The table lists the maximum atomic spin moment and density of states near the Fermi level of 6 point defects in crystals that contain manganese, calculated with SCAN in VASP 6.6.1. Structural relaxation was carried out earlier with a separate method, PBE.

```
crystal   crystal structure                                                       defect  max. spin moment of an atom (μB)  DOS within 0.4 eV of the Fermi level (states/eV per atom)
Mn2ZnSe4           I4_1/amd                                   Mg-doped, cell of 28 atoms                             4.041                                                       0.34
CsMn2P2              I4/mmm                                                       25% Cu                             3.234                                                       0.37
MnPdAs                P-62m  Mn-on-As antisite (next to 6 Mn and 3 Pd), cell of 27 atoms                             4.099                                                       0.45
MnNiGe             P6_3/mmc               25% Al, −2% biaxial strain in the (0001) plane                             3.662                                                       0.47
LaMn2Ge2             I4/mmm                                 Ge vacancy, cell of 24 atoms                             3.768                                                       0.69
MnFe2Pt                Pmm2                                                       25% Pb                             3.713                                                       0.70
```

The Mn-on-As antisite in MnPdAs shows the largest maximum atomic spin moment, 4.099 μB. At the other end, CsMn2P2 with 25% Cu has the smallest maximum atomic spin moment, 3.234 μB. For these crystals, knowing the maximum atomic spin moment says little about the density of states near the Fermi level.